The change in volume per atom and maximum gap near the Fermi level shown below for 10 point defects in crystals that contain sulfur were calculated with PBEsol, with every run done in the unnamed plane-wave code.

| crystal | crystal structure | defect | change in volume (%) | max. gap near the Fermi level (eV) |
|---|---|---|---|---|
| Sc2S3 | Fddd | Bi-doped, cell of 40 atoms | 1.45 | 0.2 |
| CuInS2 | I-42d | 12.5% Li | -1.60 | 0.3 |
| K2SeS2 | Cmc2_1 | P-doped, cell of 30 atoms | 0.49 | 0.5 |
| PtS | P4_2/mmc | 6.25% As, −0.75% biaxial strain in the (001) plane | 0.89 | 0.5 |
| SnS2 | Fd-3m | 12.5% Si | -2.97 | 0.8 |
| Zn5Se2S3 | R3m | Cl-doped, cell of 30 atoms | 2.54 | 1.2 |
| ZnS | P6_3mc | W-doped, cell of 48 atoms | 0.42 | 1.5 |
| Zn2SeS | P3m1 | Mg-doped, cell of 32 atoms | 1.04 | 1.5 |
| KLuS2 | C2/m | Cl-doped, −1.5% biaxial strain in the (10-10) plane, cell of 36 atoms | -0.26 | 2.1 |
| BeS | zinc blende | 3.7% Br | 0.73 | 2.9 |

Set against the change in volume per atom, the maximum gap near the Fermi level of these crystals shows no evident trend. Of all the crystals in the table, BeS with 3.7% Br has the largest maximum gap near the Fermi level (2.9 eV) and Bi-doped Sc2S3 has the smallest maximum gap near the Fermi level (0.2 eV).